Below are the energy above the bulk, mean nearest-neighbour distance and ionisation energy of 9 single layers. The values are results of optB88-vdW calculations carried out with CP2K 2026.2.

| crystal | energy above the bulk (J/m²) | mean nearest-neighbour distance (Å) | ionisation energy (eV) |
|---|---|---|---|
| Nb2O5 | 0.641 | 1.850 | 9.6 |
| Ti2CO2 | 0.539 | 1.880 | 7.1 |
| WMoBr4O4 | 0.166 | 2.063 | 6.9 |
| AlCl3 | 0.289 | 2.338 | 8.2 |
| Ge2SeS | 0.528 | 2.503 | 5.1 |
| WSe2 | 0.403 | 2.560 | 5.3 |
| GaTe | 0.299 | 2.587 | 5.4 |
| Sb2S3 | 0.413 | 2.760 | 6.4 |
| MoTe2 | 0.359 | 2.774 | 4.3 |

For most crystals in the table, a larger mean nearest-neighbour distance corresponds to a lower ionisation energy. One exception is Sb2S3. Its mean nearest-neighbour distance is larger than that of Ge2SeS (2.760 Å against 2.503 Å), but its ionisation energy, 6.4 eV, is higher than that of Ge2SeS, 5.1 eV. Nb2O5 and Ti2CO2 differ little in mean nearest-neighbour distance (1.850 Å against 1.880 Å) but clearly in ionisation energy (9.6 eV against 7.1 eV). With 2.774 Å, MoTe2 has the largest mean nearest-neighbour distance in the table, while Nb2O5 has the smallest, 1.850 Å.